### Computed lattice parameter c, Young's modulus and lattice parameter b of crystals of space group P-1 that contain oxygen

Here are the lattice parameter c, Young's modulus and lattice parameter b for 12 crystals of space group P-1 that contain oxygen. All values were calculated with PBEsol, using VASP.

| crystal | c (Å) | Young's modulus (GPa) | b (Å) |
|---|---|---|---|
| CsKTl2O2 | 7.368 | 28 | 7.366 |
| K2AgAuO4 | 5.846 | 67 | 5.571 |
| SrCaMg2O8 | 5.297 | 102 | 5.161 |
| ScTaO4 | 5.182 | 248 | 5.113 |
| HfTiSn2O8 | 5.691 | 250 | 5.675 |
| Ti2GeSnO8 | 5.490 | 277 | 5.475 |
| TiSiSn2O8 | 5.448 | 289 | 5.418 |
| SiGe2SnO8 | 5.305 | 331 | 5.305 |
| ZrSi2GeO8 | 5.228 | 350 | 5.222 |
| HfSi2GeO8 | 5.219 | 367 | 5.216 |
| Si2GeSnO8 | 5.208 | 368 | 5.207 |
| TiSi2GeO8 | 5.164 | 387 | 5.152 |

As a rule, a larger lattice parameter c goes with a lower Young's modulus in this table, with some exceptions. Compare SiGe2SnO8 and ScTaO4: the lattice parameter c is larger for SiGe2SnO8 (5.305 Å, against 5.182 Å), but the Young's modulus is higher (331 GPa, against 248 GPa). The Young's modulus ranges from 28 GPa for CsKTl2O2 to 387 GPa for TiSi2GeO8. One limitation is that calculations of this kind can't tell whether all these crystals can be made. Some of them have only been described on paper.